Exercise on crystals that contain germanium: bulk modulus and Young's modulus

The table below lists the bulk modulus and Young's modulus of 12 crystals that contain germanium, all calculated with MACE-MPA-0 in MACE.

| crystal | bulk modulus (GPa) | Young's modulus (GPa) |
|---|---|---|
| NbSi4Ge4C (R3m) | 73 | 54 |
| Si2Ge3Pb2C (Fmm2) | 51 | 36 |
| NiPd2RuGe4 (Pm) | 123 | 119 |
| SiGe4Sn (P2_1) | 64 | 88 |
| Si4GeSn2CO16 (C2) | 24 | 60 |
| SiGeSn2 (Pmm2) | 51 | 44 |
| TiWSi2Ge2 (C2) | 175 | 286 |
| Zr2Ti2Si3Ge (Pm) | 144 | 221 |
| Si3Ge3Sn2 (Pm) | 64 | 80 |
| FeNiGe2O6 (R-3) | 115 | 121 |
| Si7GeSn2 (Cm) | 76 | 88 |
| Mg4SiGe3N8 (P1) | 133 | 159 |

In most cases, the crystal with the higher bulk modulus also has the higher Young's modulus. Compare NbSi4Ge4C with SiGe4Sn. Although NbSi4Ge4C has the higher bulk modulus of the two (73 GPa against 64 GPa), its Young's modulus of 54 GPa is lower than the 88 GPa of SiGe4Sn.